## The minimum direct gap and mean nearest-neighbour distance of films that contain cadmium

For 10 films that contain cadmium we compute the minimum direct gap and mean nearest-neighbour distance with PBEsol, using VASP 6.6.1, and collect the results in the table below.

```
crystal           crystal structure                    film  minimum direct gap (eV)  mean nearest-neighbour distance (Å)
KCdSb(100)                   P4/nmm                  14.4 Å                     0.39                                 3.08
SrCd2SbAs(11-20)                  –  9 Å, As at the surface                     0.45                                 2.82
ZnCdHgTe3(010)                 Imm2                   6.7 Å                     1.19                                 2.70
Cd4Te2SeS(010)                   Cm                   8.8 Å                     1.38                                 2.59
CdSe(110)               zinc blende                   8.6 Å                     1.35                                 2.59
CdPbS2(100)                  Pmn2_1                   7.7 Å                     1.59                                 2.51
Cd4TeSeS2(010)                   Cm                   4.3 Å                     2.28                                 2.50
CdHgS2(100)                  Pmn2_1                   8.3 Å                     1.38                                 2.48
MgZnCdO3(100)                  Imm2                  10.0 Å                     0.94                                 1.97
CdSeO4(100)                  Pmn2_1                  13.1 Å                     2.29                                 1.76
```

The table shows a general tendency for the minimum direct gap to drop as the mean nearest-neighbour distance grows. One exception concerns Cd4Te2SeS(010) and MgZnCdO3(100): Cd4Te2SeS(010) has the larger mean nearest-neighbour distance, 2.59 Å compared with 1.97 Å, but its minimum direct gap, 1.38 eV, is larger than the 0.94 eV of MgZnCdO3(100). Among these crystals, CdSeO4(100) has the largest minimum direct gap, 2.29 eV, and KCdSb(100) the smallest, 0.39 eV. For Cd4TeSeS2(010) the mean nearest-neighbour distance is 2.50 Å, for CdHgS2(100) it is 2.48 Å, almost the same. The minimum direct gap, in contrast, differs clearly: 2.28 eV and 1.38 eV.